## Overview of substitution energy and maximum gap near the Fermi level in phosphorus-doped crystals

Here you will find 10 phosphorus-doped crystals together with their substitution energy and maximum gap near the Fermi level. Every value comes from a PBE calculation run in Quantum ESPRESSO.

```
crystal    crystal structure                     defect  substitution energy (eV)  max. gap near the Fermi level (eV)
SiGeO4                C222_1  P-doped, cell of 24 atoms                       5.0                               1.585
CdCu2GeS4             Pmn2_1  P-doped, cell of 32 atoms                       1.1                               0.302
CdHgTeS                   P2  P-doped, cell of 24 atoms                       1.2                               0.571
NaS                 P6_3/mmc  P-doped, cell of 32 atoms                       1.7                               0.574
TaNbO5                    Pm  P-doped, cell of 28 atoms                       5.7                               0.713
V2Cd2O7                 C2/m  P-doped, cell of 33 atoms                       6.0                               0.952
Mg3ZnO4               P2_1/m  P-doped, cell of 32 atoms                       6.7                               1.379
Zn2TeS                   R3m  P-doped, cell of 28 atoms                       1.3                               0.555
BaTiO3                  Amm2  P-doped, cell of 30 atoms                       6.6                               0.796
MgZnO2                  R-3m  P-doped, cell of 32 atoms                       6.6                               0.858
```

The highest substitution energy in this set belongs to P-doped Mg3ZnO4 (6.7 eV). The lowest belongs to P-doped CdCu2GeS4 (1.1 eV). On the whole, maximum gap near the Fermi level and substitution energy rise together here: a larger maximum gap near the Fermi level usually comes with a higher substitution energy. An example that goes the other way: the maximum gap near the Fermi level of P-doped SiGeO4 (1.585 eV) is larger than that of P-doped BaTiO3 (0.796 eV), and still P-doped SiGeO4 has a lower substitution energy, 5.0 eV compared with 6.6 eV. If you split the table, the 4 crystals that contain sulfur come to a mean substitution energy of 1.3 eV, compared with 6.1 eV for the rest.

The defects are neutral, and their energies are for atoms exchanged with the pure elements.